Calculated values of the isotopically pure lattice thermal conductivity at 300 K and mean nearest-neighbour distance are reported here for 7 crystals of space group R-3m. All calculations used PET-OMat-S as implemented in UPET 0.3.1.

```
crystal  lattice thermal conductivity at 300 K, single isotopes (W/(m K))  mean nearest-neighbour distance (Å)
KYO2                                                                 7.25                               2.4421
KLaTe2                                                               2.05                               3.3377
NaScO2                                                               9.76                               2.2255
GaAlN2                                                              13.46                               2.0693
ScAlN2                                                              16.42                               2.1262
LaCuO2                                                              12.48                               1.9745
NaBiTe2                                                              0.87                               3.2016
```

A larger mean nearest-neighbour distance is, for the most part, accompanied by a lower isotopically pure lattice thermal conductivity at 300 K. The tendency does not hold for ScAlN2 and LaCuO2. Although ScAlN2 has a larger mean nearest-neighbour distance (2.1262 Å, against 1.9745 Å for LaCuO2), its isotopically pure lattice thermal conductivity at 300 K of 16.42 W/(m K) is higher than the 12.48 W/(m K) of LaCuO2. In terms of mean nearest-neighbour distance, KLaTe2 (3.3377 Å) and LaCuO2 (1.9745 Å) mark the two ends of the range.